**Basal-plane Drude plasma energy, c-axis product of resistivity and mean free path and elastic constant C12, computed for crystals that contain hafnium**

We calculated basal-plane Drude plasma energy, c-axis product of resistivity and mean free path and elastic constant C12 for 10 crystals that contain hafnium with PBE, using VASP, and put the results in the table below.

| crystal | structure | basal-plane Drude plasma energy (eV) | c-axis product of resistivity and mean free path (×10⁻¹⁶ Ω m²) | C12 (GPa) |
|---|---|---|---|---|
| HfH2 | I4/mmm | 3.91 | 17.875 | 104 |
| ZrHfN2 | P-6m2 | 3.45 | 6.773 | 144 |
| HfMoC | P3m1 | 2.30 | 25.319 | 138 |
| ZrHfCN | P4/mmm | 6.03 | 10.731 | 146 |
| Hf2TiC3 | P-3m1 | 3.51 | 23.980 | 119 |
| HfTa2C3 | I4/mmm | 6.55 | 8.737 | 206 |
| HfTaC2 | P4/mmm | 6.35 | 9.117 | 180 |
| HfMoN2 | P-6m2 | 4.24 | 11.999 | 166 |
| Hf2Zn | I4/mmm | 4.62 | 18.915 | 61 |
| HfPtRuSi2 | I-4m2 | 4.29 | 9.702 | 152 |

Elastic constant C12 and c-axis product of resistivity and mean free path mostly pull in opposite directions in this table. HfMoN2 and ZrHfN2 don't follow the trend. The elastic constant C12 of HfMoN2 is 166 GPa, that of ZrHfN2 144 GPa, yet HfMoN2 has the larger c-axis product of resistivity and mean free path: 11.999 ×10⁻¹⁶ Ω m² against 6.773 ×10⁻¹⁶ Ω m². HfTa2C3 has the highest elastic constant C12 here, 206 GPa. At the other end is Hf2Zn, with 61 GPa.